## Computed density, formation energy and maximum zone-centre phonon frequency without LO shift for a set of crystals of space group Pmm2 that contain gallium

For 14 crystals of space group Pmm2 that contain gallium, the density, formation energy and maximum zone-centre phonon frequency without LO shift were computed with PET-OMAD-S. The program used was UPET 0.3.1. The table summarises the results.

| crystal | density (g/cm³) | formation energy (eV/atom) | max. phonon at Γ, no LO shift (cm⁻¹) |
|---|---|---|---|
| Ga2Cd3Pt3 | 13.19 | -0.201 | 206.86 |
| GaCu6Pb | 10.16 | 0.055 | 224.52 |
| GaAg6Sb | 9.93 | 0.005 | 163.72 |
| ScNbGa2 | 6.49 | -0.306 | 269.74 |
| GaIn3Sb3As | 5.64 | -0.103 | 204.73 |
| Ga3InSb4 | 5.62 | -0.104 | 212.47 |
| ScTiGa2 | 5.39 | -0.318 | 279.45 |
| AlGa3Sb2As2 | 5.10 | -0.206 | 345.69 |
| YGaSbP | 4.48 | -0.402 | 300.95 |
| Al2Ga2PN3 | 4.31 | -0.748 | 664.63 |
| AlGa3SbP3 | 4.24 | -0.311 | 411.17 |
| AlGaIn2P4 | 4.11 | -0.328 | 406.92 |
| Al3Ga3P5N | 3.42 | -0.415 | 495.82 |
| Al7GaAs4P4 | 3.28 | -0.475 | 410.77 |

The density ranges from 3.28 g/cm³ for Al7GaAs4P4 to 13.19 g/cm³ for Ga2Cd3Pt3. The table suggests an inverse connection between maximum zone-centre phonon frequency without LO shift and density. Crystals with a higher maximum zone-centre phonon frequency without LO shift usually show a lower density. The trend does not hold for GaCu6Pb and GaIn3Sb3As. Although the maximum zone-centre phonon frequency without LO shift of GaCu6Pb is higher (224.52 cm⁻¹ compared with 204.73 cm⁻¹), its density of 10.16 g/cm³ is higher than the 5.64 g/cm³ of GaIn3Sb3As. Compare Ga2Cd3Pt3 with GaIn3Sb3As. With a maximum zone-centre phonon frequency without LO shift of 206.86 cm⁻¹ and 204.73 cm⁻¹ respectively, they are very close in this respect, whereas the density is 13.19 g/cm³ for Ga2Cd3Pt3 and 5.64 g/cm³ for GaIn3Sb3As. It is useful to divide the table into two groups. For the 6 crystals that contain phosphorus, the mean density is 3.97 g/cm³. For the other crystals it is 7.69 g/cm³. Not every crystal in this list is known to be makeable. Calculations of this kind cannot decide that, and some of these crystals exist only on paper.